Crystals that contain aluminium, formation energy, minimum direct gap and density from calculation

For 17 crystals that contain aluminium, the formation energy, minimum direct gap and density given below were calculated with PBE using Quantum ESPRESSO 7.5.

\begin{tabular}{lrrr}
\hline
crystal & formation energy (eV/atom) & minimum direct gap (eV) & density (g/cm³) \\
\hline
Al3InSb2As2 (Amm2) & -0.251 & 0.244 & 4.35 \\
Al4P3N (P-43m) & -0.650 & 0.611 & 2.52 \\
Al2SbP (P-4m2) & -0.331 & 0.631 & 3.41 \\
Al2BAs2P (Imm2) & -0.236 & 0.665 & 3.55 \\
Sc2AlGaN4 (P4/mmm) & -1.130 & 0.746 & 4.81 \\
Sc5AlN6 (P31m) & -1.704 & 0.767 & 3.58 \\
Al2B3PN4 (Imm2) & -0.742 & 1.078 & 3.23 \\
Sc8AlInN10 (R-3m) & -1.580 & 1.201 & 4.69 \\
VAlC2 (R3m) & 0.103 & 1.464 & 3.55 \\
MgAlGaO4 (R3m) & -2.343 & 2.806 & 4.12 \\
GaAlN2 (Pmc2\_1) & -0.933 & 2.857 & 4.62 \\
LaSc2AlO6 (P3m1) & -2.997 & 3.180 & 4.85 \\
ScAl2InO6 (R3) & -2.667 & 3.494 & 4.99 \\
Al2SiGeO7 (Cm) & -2.504 & 3.509 & 3.75 \\
LaAlO3 (cubic perovskite) & -3.274 & 3.646 & 6.39 \\
LaTa2AlO8 (P2) & -2.945 & 3.790 & 7.30 \\
ZnAl2O4 (spinel) & -2.592 & 3.864 & 4.45 \\
\hline
\end{tabular}

LaTa2AlO8 has the highest density in the table, at 7.30 g/cm³, and Al4P3N the lowest, at 2.52 g/cm³. Crystals with a higher density generally have a lower formation energy. The tendency does not hold for Sc2AlGaN4 and Al2SiGeO7: the density of Sc2AlGaN4 is higher (4.81 g/cm³ against 3.75 g/cm³), while its formation energy is higher (-1.130 eV/atom against -2.504 eV/atom). VAlC2 and Al4P3N also depart from the tendency: VAlC2 has the higher density (3.55 g/cm³ against 2.52 g/cm³), yet its formation energy is higher (0.103 eV/atom against -0.650 eV/atom). The density of Al2BAs2P (3.55 g/cm³) is close to that of Sc5AlN6 (3.58 g/cm³), while the formation energy is -0.236 eV/atom and -1.704 eV/atom respectively. Densities from PBE are usually slightly too low, because the volumes it gives are slightly larger than measured. Calculations of this kind do not show whether all of these crystals can be made, and some exist only on paper.